This brief collects calculated values of density of states near the Fermi level and maximum shift of a host atom for 11 tantalum vacancies in crystals that contain nitrogen. All calculations were done with PBE in VASP 6.6.1.

| crystal | crystal structure | defect | DOS within 0.4 eV of the Fermi level (states/eV per atom) | max. shift of a host atom (Å) |
|---|---|---|---|---|
| TaMoCN | P3m1 | Ta vacancy, cell of 35 atoms | 0.372 | 0.2 |
| TaWCN | Pmm2 | Ta vacancy, cell of 31 atoms | 0.211 | 0.2 |
| Ta2Nb2CN3 | P3m1 | Ta vacancy (next to 6 N), cell of 31 atoms | 0.353 | 0.1 |
| ZrTaCN | P3m1 | Ta vacancy, cell of 35 atoms | 0.276 | 0.1 |
| TaNbN | P31m | Ta vacancy, cell of 26 atoms | 0.403 | 0.1 |
| TaNbN2 | Imm2 | Ta vacancy, cell of 31 atoms | 0.228 | 0.1 |
| HfTaN2 | P-6m2 | Ta vacancy, cell of 35 atoms | 0.342 | 0.1 |
| TaMoN2 | P-3m1 | Ta vacancy, cell of 35 atoms | 0.334 | 0.1 |
| TaW2N3 | P-62c | Ta vacancy, cell of 35 atoms | 0.365 | 0.1 |
| TaMoN | P4/nmm | Ta vacancy, cell of 23 atoms | 0.383 | 0.1 |
| TaN | P-62m | Ta vacancy (3-fold site), cell of 35 atoms | 0.213 | 0.0 |

Knowing the density of states near the Fermi level of a crystal here says little about its maximum shift of a host atom. Of the crystals listed, 3 contain molybdenum. Their mean density of states near the Fermi level is 0.363 states/eV per atom, compared with 0.299 states/eV per atom for the others.